**Calculated change in volume per atom, substitution energy and distance to the site's neighbours of bismuth-doped crystals**

The table lists the change in volume per atom, substitution energy and distance to the site's neighbours of 8 bismuth-doped crystals, which we calculate with LDA in CP2K 2026.2.

| crystal | crystal structure | defect | change in volume (%) | substitution energy (eV) | mean distance to neighbours (Å) |
|---|---|---|---|---|---|
| ZnPbS2 | R-3m | Bi-doped, −4.5% biaxial strain in the (0001) plane, cell of 32 atoms | −0.58 | 1.142 | 2.590 |
| ZrMo3Te8 | Pm | Bi-doped, cell of 24 atoms | 0.48 | 0.620 | 2.902 |
| GeSb2Te3S | R3m | Bi-doped, cell of 28 atoms | 0.48 | −0.151 | 3.120 |
| Sn2TeS | R-3m | Bi-doped, cell of 28 atoms | 0.52 | 0.713 | 3.017 |
| SnPbTeS | R3m | Bi-doped, cell of 28 atoms | 0.54 | 0.750 | 3.004 |
| Pb4Se3S | R-3m | Bi-doped, cell of 32 atoms | 0.74 | 1.835 | 3.050 |
| TiMoTe2Se2 | P3m1 | Bi-doped, cell of 24 atoms | 1.56 | 2.248 | 2.864 |
| MgSc2Se4 | I4_1/amd | Bi-doped, cell of 28 atoms | 2.52 | 3.135 | 2.743 |

Sorting by substitution energy, we find that the change in volume per atom mostly rises along with it. A case that does not fit is the comparison of Bi-doped ZnPbS2 (substitution energy 1.142 eV, change in volume per atom −0.58 %) with Bi-doped Sn2TeS (substitution energy 0.713 eV, change in volume per atom 0.52 %), where the higher substitution energy is accompanied by a smaller change in volume per atom. The protocol considers neutral defects only and references their energies to the pure elements for the exchanged atoms.